# Calculated mean nearest-neighbour distance and Grüneisen parameter of crystals that contain iron

The table below lists the mean nearest-neighbour distance and Grüneisen parameter of 14 crystals that contain iron, and every value in it was calculated with PET-OMAD-S in UPET 0.3.1.

| crystal | mean nearest-neighbour distance (Å) | Grüneisen parameter at 300 K |
|---|---|---|
| Ti4FeRe3 (Im-3m) | 2.642 | 1.65 |
| FeTe2 (Pa-3) | 2.559 | 1.34 |
| NaFeAs (P4/nmm) | 2.531 | 1.00 |
| Nb3VFe4Sb4 (P-43m) | 2.526 | 1.89 |
| TiFe (CsCl type) | 2.526 | 1.69 |
| NbV3Fe4Sb4 (P-43m) | 2.492 | 1.52 |
| VFeSb (half-Heusler) | 2.478 | 1.90 |
| MnFe (P4/mmm) | 2.422 | 2.22 |
| ZrFe2Si2 (I4/mmm) | 2.361 | 1.67 |
| FeAs2 (Pnnm) | 2.333 | 1.24 |
| FeSe2 (Pnnm) | 2.327 | 1.46 |
| FeSeS (Pmn2_1) | 2.241 | 1.49 |
| FeS2 (Pnnm) | 2.193 | 1.40 |
| FeW2B2 (Immm) | 2.102 | 1.79 |

Reading down the column, we find that the Grüneisen parameter is largest for MnFe, at 2.22, and smallest for NaFeAs, at 1.00. It is worth checking whether the mean nearest-neighbour distance and the Grüneisen parameter are related, but in this table there is no clear connection between them. The mean nearest-neighbour distance of NaFeAs (2.531 Å) is almost equal to that of TiFe (2.526 Å), and yet their values of Grüneisen parameter are clearly apart: 1.00 for NaFeAs and 1.69 for TiFe.